This table holds elastic constant C13, volume per atom and Poisson's ratio of 11 crystals of space group P-4m2, each computed with PET-OMat-S using UPET.

\begin{tabular}{lrrr}
\hline
crystal & C13 (GPa) & volume per atom (Å³) & Poisson's ratio \\
\hline
MnCo4Ni3 & 137.8 & 11.0 & 0.28 \\
BiVO4 & 86.9 & 11.4 & 0.32 \\
TiSiC2 & 128.7 & 12.0 & 0.37 \\
ScGa5N6 & 118.7 & 12.2 & 0.28 \\
Mn4Co2SiSn & 167.8 & 12.3 & 0.31 \\
Ni2PCl & 68.7 & 15.7 & 0.37 \\
ZnBeS2 & 60.0 & 17.2 & 0.26 \\
KLiHfN2 & 21.5 & 17.5 & 0.32 \\
ZnCuS2 & 68.0 & 18.9 & 0.38 \\
Si14GePb & 52.2 & 21.6 & 0.23 \\
Zn2TeS & 39.2 & 24.7 & 0.29 \\
\hline
\end{tabular}

Knowing the Poisson's ratio of a crystal here says little about its elastic constant C13. Of all entries, ZnCuS2 has the highest Poisson's ratio at 0.38, while Si14GePb has the lowest at 0.23.